## Hafnium-doped crystals: change in volume per atom and substitution energy

Below are change in volume per atom and substitution energy of 9 hafnium-doped crystals, all computed with PET-OMat-S in UPET.

| crystal | crystal structure | defect | change in volume (%) | substitution energy (eV) |
|---|---|---|---|---|
| IrO2 | rutile | Hf-doped, cell of 24 atoms | 2.203 | −7.379 |
| TiPd3 | Cu3Au type | Hf-doped, cell of 32 atoms | 0.905 | −0.862 |
| TaP | WC type | Hf-doped, −1.2% biaxial strain in the (0001) plane, cell of 36 atoms | 0.421 | −0.449 |
| TiNbGe4 | Amm2 | Hf-doped, cell of 30 atoms | 1.121 | −0.085 |
| Zr3TiN4 | R-3m | Hf-doped, cell of 32 atoms | −0.222 | −0.080 |
| YRu3B2 | P6/mmm | Hf-doped, cell of 36 atoms | −0.542 | 0.112 |
| TiSe | NiAs type | Hf-doped, cell of 36 atoms | 0.778 | 0.217 |
| TiSi3C4 | P-4m2 | Hf-doped, cell of 32 atoms | 1.333 | 0.220 |
| Ti5Ge3 | P6_3/mcm | Hf-doped, cell of 32 atoms | 1.342 | 0.541 |

The change in volume per atom is largest for Hf-doped IrO2, at 2.203 %, and smallest for Hf-doped YRu3B2, at −0.542 %. The change in volume per atom does not follow the substitution energy in any clear way. The energies given are for neutral defects and for atoms exchanged with the pure elements.